The minimum direct gaps listed here for 7 crystals of four elements are calculated values (revPBE+D3, SIESTA). Relaxation of the structures had been done earlier, with PBE. Unlike the other columns, the mean atomic mass is fixed by the formula alone.

| crystal | mean atomic mass (u) | minimum direct gap (eV) |
|---|---|---|
| ZnCd2PbSe4 (P3m1) | 101.66 | 1.2 |
| Si4GeSnO12 (C2) | 27.54 | 3.8 |
| NaAlAsI (Fmmm) | 62.95 | 1.5 |
| Mg2GeSnO6 (R3) | 33.59 | 3.2 |
| MgZn3Cd3O7 (Cm) | 47.83 | 0.5 |
| Mg2SiGeN4 (Pc) | 25.67 | 3.7 |
| ZnCdTeSe (R3m) | 96.09 | 0.9 |

Si4GeSnO12 has the largest minimum direct gap in the table (3.8 eV), and MgZn3Cd3O7 has the smallest minimum direct gap (0.5 eV). On the whole, the mean atomic mass is lower for crystals whose minimum direct gap is larger.

The tendency fails for ZnCd2PbSe4 compared with MgZn3Cd3O7. Its minimum direct gap is larger (1.2 eV against 0.5 eV), but its mean atomic mass is higher (101.66 u against 47.83 u). Mean minimum direct gap: 3.6 eV for the 3 crystals that contain germanium, 1.0 eV for the remaining ones.